This table contains density and volume per atom of 10 crystals of space group Imm2. The values come from MACE-MPA-0 calculations run in MACE 0.3.16. The mean atomic mass is not a calculated result. It follows from the chemical formula.

<table>
<tr><th>crystal</th><th>density (g/cm³)</th><th>mean atomic mass (u)</th><th>volume per atom (Å³)</th></tr>
<tr><td>ScTaV2Re2</td><td>11.920</td><td>117</td><td>16.3</td></tr>
<tr><td>ZrTiMoN3</td><td>7.155</td><td>46</td><td>10.7</td></tr>
<tr><td>YAlInN3</td><td>6.166</td><td>45</td><td>12.2</td></tr>
<tr><td>GaIn2B2Sb5</td><td>5.740</td><td>93</td><td>26.9</td></tr>
<tr><td>Cu2SiTe3</td><td>5.555</td><td>90</td><td>26.8</td></tr>
<tr><td>BaSr2CaZr4O12</td><td>5.031</td><td>45</td><td>15.0</td></tr>
<tr><td>Zr3Si3N8</td><td>4.619</td><td>34</td><td>12.1</td></tr>
<tr><td>SrTiAl2O6</td><td>4.551</td><td>29</td><td>10.4</td></tr>
<tr><td>Al2GaAs3</td><td>4.106</td><td>58</td><td>23.5</td></tr>
<tr><td>Al3PN2</td><td>2.929</td><td>23</td><td>13.2</td></tr>
</table>

The data show a tendency for mean atomic mass to increase with volume per atom: entries with a larger volume per atom mostly have a higher mean atomic mass. Al3PN2 and ZrTiMoN3 do not follow this tendency. Al3PN2 has the larger volume per atom (13.2 Å³ against 10.7 Å³), but its mean atomic mass is lower (23 u against 46 u). The largest volume per atom in the table belongs to GaIn2B2Sb5 (26.9 Å³), the smallest to SrTiAl2O6 (10.4 Å³). Mean volume per atom: 12.0 Å³ for the 4 crystals that contain nitrogen, 19.8 Å³ for the remaining ones. Limitation: calculations like these say nothing about whether every crystal listed can be made. Several exist only on paper.